## Crystals of space group P2/m that contain silicon: lattice parameter c, minimum optical phonon frequency and transverse speed of sound

The table below lists the lattice parameter c, minimum optical phonon frequency and transverse speed of sound of 8 crystals of space group P2/m that contain silicon, calculated with PET-MAD-S 1.6 in UPET 0.3.1. No calculation lies behind the mean atomic mass, which is determined by the composition given in the formula.

```
crystal     c (Å)  min. optical phonon at Γ (cm⁻¹)  mean atomic mass (u)  transverse speed of sound (km/s)
BaSrSi4      6.96                               85                  56.2                               2.9
Hf4Si3Ge     7.48                             -133                 108.9                               2.1
Ti4Si3Ge     7.53                               63                  43.5                               2.9
Zr4Si3Ge     7.65                             -134                  65.2                               2.5
VW2MoSi8     7.79                              133                  61.6                               4.6
W3MoSi8      7.83                              144                  72.7                               4.4
TaW2MoSi8    7.88                              136                  72.4                               4.3
Ti2NbSi2Ge   8.48                               22                  52.9                               3.0
```

On the whole, the transverse speed of sound follows the minimum optical phonon frequency. Where the minimum optical phonon frequency is higher, the transverse speed of sound is usually higher too. Among the crystals that break the pattern are BaSrSi4 and Ti2NbSi2Ge, where a higher minimum optical phonon frequency for BaSrSi4 (85 cm⁻¹ against 22 cm⁻¹) goes with a lower transverse speed of sound (2.9 km/s against 3.0 km/s). Some frequencies in the table are listed with a negative sign. These are imaginary frequencies, and their presence means that the structure is not stable as given.